Runs in VASP with HSE06 gave the effective electron mass, effective hole mass and band gap of the 9 crystals of four elements listed in the table. The crystal structures had been relaxed with r2SCAN before these calculations. The column for mean atomic mass came from the chemical formula alone, not from any calculation.

| crystal | mean atomic mass (u) | electron mass (mₑ) | hole mass (mₑ) | band gap (eV) |
|---|---|---|---|---|
| Ga4BSb2As3 (R3m) | 76 | 0.075 | 0.16 | 0.424 |
| Al4SbAs2P (P-42m) | 51 | 0.217 | 0.26 | 1.242 |
| Ba2ZrTiS6 (Fm-3m) | 61 | 0.253 | 0.56 | 0.744 |
| CuSiAsS (R3m) | 50 | 0.258 | 0.37 | 1.052 |
| Si2GeSn3N8 (Cm) | 43 | 0.265 | 0.70 | 2.402 |
| HfSi2GeO8 (Pm) | 36 | 0.634 | 1.56 | 3.715 |
| Hf2InPt2Sb (I-42d) | 164 | 0.648 | 0.41 | 1.199 |
| Ca3HfTiO7 (I4mm) | 38 | 0.669 | 1.31 | 3.251 |
| CaCdC2O6 (R-3) | 27 | 0.828 | 2.01 | 5.546 |

At the top of the range for effective electron mass stood CaCdC2O6 with 0.828 mₑ, and at the bottom stood Ga4BSb2As3 with 0.075 mₑ. Crystals with a larger effective hole mass mostly had a larger effective electron mass as well. Si2GeSn3N8 and Hf2InPt2Sb were one exception. Although Si2GeSn3N8 had the larger effective hole mass (0.70 mₑ, against 0.41 mₑ for Hf2InPt2Sb), its effective electron mass of 0.265 mₑ was smaller than the 0.648 mₑ of Hf2InPt2Sb. Averaged over the 3 crystals that contain oxygen, the effective electron mass was 0.710 mₑ, against 0.286 mₑ for the rest.